Crystals that contain bromine, calculated static permittivity, formation energy and band gap

The static permittivity, formation energy and band gap below were calculated for 8 crystals that contain bromine with PBE+D3(BJ), using Quantum ESPRESSO 7.5.

```json
[
  {"crystal": "Au2BrCl", "structure": "I-4m2", "static relative permittivity": 6.09, "formation energy (eV/atom)": -0.17, "band gap (eV)": 1.59},
  {"crystal": "CdGeBr6", "structure": "R3", "static relative permittivity": 8.63, "formation energy (eV/atom)": -0.83, "band gap (eV)": 1.27},
  {"crystal": "Be4I5Br3", "structure": "P1", "static relative permittivity": 4.59, "formation energy (eV/atom)": -0.94, "band gap (eV)": 4.23},
  {"crystal": "CdSnBr6", "structure": "R3", "static relative permittivity": 7.69, "formation energy (eV/atom)": -0.97, "band gap (eV)": 1.75},
  {"crystal": "Al2Se2BrCl", "structure": "Pmm2", "static relative permittivity": 14.41, "formation energy (eV/atom)": -1.08, "band gap (eV)": 1.22},
  {"crystal": "Ca2H2BrCl", "structure": "P4mm", "static relative permittivity": 9.39, "formation energy (eV/atom)": -1.60, "band gap (eV)": 3.98},
  {"crystal": "Mg2BrCl3", "structure": "P3m1", "static relative permittivity": 5.67, "formation energy (eV/atom)": -1.94, "band gap (eV)": 4.61},
  {"crystal": "Ca2BrCl3", "structure": "P3m1", "static relative permittivity": 5.49, "formation energy (eV/atom)": -2.49, "band gap (eV)": 4.94}
]
```

Static permittivity ranges from 4.59 for Be4I5Br3 to 14.41 for Al2Se2BrCl. Crystals with a larger band gap mostly have a lower static permittivity. Compare Ca2H2BrCl with Au2BrCl. With 3.98 eV, Ca2H2BrCl has the larger band gap (against 1.59 eV), yet its static permittivity of 9.39 is higher than the 6.09 of Au2BrCl.